## Calculated values of minimum optical phonon frequency, maximum zone-centre phonon frequency without LO shift and mean nearest-neighbour distance across crystals of space group I-42m

The table that follows reports the minimum optical phonon frequency, maximum zone-centre phonon frequency without LO shift and mean nearest-neighbour distance of 9 crystals of space group I-42m, each calculated with SevenNet-0 in SevenNet 0.13.0.

| crystal | min. optical phonon at Γ (cm⁻¹) | max. phonon at Γ, no LO shift (cm⁻¹) | mean nearest-neighbour distance (Å) |
|---|---|---|---|
| K2CaSiO4 | −36.03 | 838.7 | 1.9950 |
| SrHf2PbO6 | −81.97 | 787.9 | 2.2014 |
| KScTi2O6 | −206.07 | 755.9 | 2.0600 |
| LiLaSn2O6 | −179.27 | 747.2 | 2.1513 |
| SrZrAl2O6 | −210.14 | 740.2 | 1.9986 |
| NaLaSn2O6 | −142.28 | 727.8 | 2.1668 |
| KLaSn2O6 | −110.02 | 706.5 | 2.1928 |
| ZnAg2GeS4 | 50.84 | 326.4 | 2.3569 |
| Zn2InAgSe4 | 41.10 | 196.2 | 2.5440 |

There is a broad tendency for the mean nearest-neighbour distance to be smaller in crystals whose maximum zone-centre phonon frequency without LO shift is higher. Compare SrHf2PbO6 with SrZrAl2O6. The maximum zone-centre phonon frequency without LO shift is higher for SrHf2PbO6 (787.9 cm⁻¹ against 740.2 cm⁻¹), but the mean nearest-neighbour distance of SrHf2PbO6 is larger (2.2014 Å against 1.9986 Å).

The largest mean nearest-neighbour distance in the table belongs to Zn2InAgSe4 (2.5440 Å), and the smallest belongs to K2CaSiO4 (1.9950 Å). In the series LiLaSn2O6 2.1513 Å, NaLaSn2O6 2.1668 Å, KLaSn2O6 2.1928 Å, where one element is replaced by the next one down its group, the mean nearest-neighbour distance rises at each step.

As is customary, imaginary phonon frequencies are reported here as negative values, and a structure that shows one is not stable in the form considered.